Table of surface energy and mean nearest-neighbour distance for films with (11-20) faces that contain silver

Calculated values of surface energy and mean nearest-neighbour distance are given for 14 films with (11-20) faces that contain silver. All calculations were carried out in UPET at the PET-OMat-S level.

```
crystal            crystal structure    film  surface energy (J/m²)  mean nearest-neighbour distance (Å)
InCuAgPd(11-20)                 P3m1   4.6 Å                    0.8                               2.6058
CuAgBr2(11-20)                  P3m1   8.3 Å                    0.0                               2.4638
InAgAu3(11-20)                  P3m1   4.6 Å                    0.6                               2.8160
AgPt(11-20)                  WC type   7.0 Å                    1.4                               2.7098
CuAg(11-20)                     P3m1   4.1 Å                    1.1                               2.5543
CoCu2Ag(11-20)                  P3m1   6.5 Å                    1.2                               2.4744
Cu4Ag3Pt(11-20)                  R3m   6.8 Å                    1.2                               2.5829
Ag(11-20)                        hcp   5.9 Å                    0.8                               2.8607
Ag2BrCl(11-20)                  R-3m   4.1 Å                    0.0                               2.4052
Al6CoCu2Ag(11-20)               P3m1   4.1 Å                    1.1                               2.4591
CrAgTe2(11-20)                 P-3m1   4.2 Å                    0.2                               2.7313
Al3CuAg(11-20)                  P3m1   6.3 Å                    0.8                               2.5545
Al3CoNiAg(11-20)                P3m1   8.4 Å                    1.2                               2.4820
GaAgBrN(11-20)                   R3m  10.0 Å                    0.1                               2.1197
```

Within this set, the surface energy cannot be inferred from the mean nearest-neighbour distance in any clear way. The mean nearest-neighbour distances range from 2.1197 Å for GaAgBrN(11-20) to 2.8607 Å for Ag(11-20). For CuAgBr2(11-20) and CoCu2Ag(11-20), the mean nearest-neighbour distances agree closely (2.4638 Å and 2.4744 Å), while the surface energy is 0.0 J/m² for the first and 1.2 J/m² for the second.